Computed maximum gap near the Fermi level, substitution energy, change in volume per atom and distance to the site's neighbours in point defects in crystals that contain tin

In this table you will find 7 point defects in crystals that contain tin. I computed their maximum gap near the Fermi level, substitution energy, change in volume per atom and distance to the site's neighbours with PBEsol, running VASP 6.6.1.

```
crystal    crystal structure                      defect  max. gap near the Fermi level (eV)  substitution energy (eV)  change in volume (%)  mean distance to neighbours (Å)
K2SnAs2S6                P-3  Si-doped, cell of 33 atoms                                 0.9                       0.3                   3.0                           2.0556
SnC3O8                    C2   B-doped, cell of 24 atoms                                 2.6                      −2.7                   1.7                           1.4702
Si4SnC5                  R3m   B-doped, cell of 30 atoms                                 1.2                       1.6                   1.2                           1.9651
MgCdSn2P4                I-4  In-doped, cell of 32 atoms                                 0.7                       0.6                   1.0                           2.5634
ZrHfSn2S8               C2/m  Se-doped, cell of 24 atoms                                 0.3                       0.3                   0.7                           2.7073
Sn4TeS7                  R3m  In-doped, cell of 24 atoms                                 0.3                       0.4                  −0.8                           2.6288
Rb2SnCl6               Fm-3m  Ba-doped, cell of 36 atoms                                 2.2                      −1.6                  −1.7                           3.4031
```

The change in volume per atom ranges from −1.7 % for Ba-doped Rb2SnCl6 up to 3.0 % for Si-doped K2SnAs2S6. On the whole, crystals with a larger change in volume per atom have a smaller distance to the site's neighbours, though the rule is not strict. Not every pair fits. For Si-doped K2SnAs2S6 and B-doped SnC3O8 the change in volume per atom is 3.0 % and 1.7 %, the distance to the site's neighbours 2.0556 Å and 1.4702 Å, so Si-doped K2SnAs2S6 has the larger distance to the site's neighbours in spite of its larger change in volume per atom. The defect energies refer to neutral defects, with atoms taken from or given to the pure elements.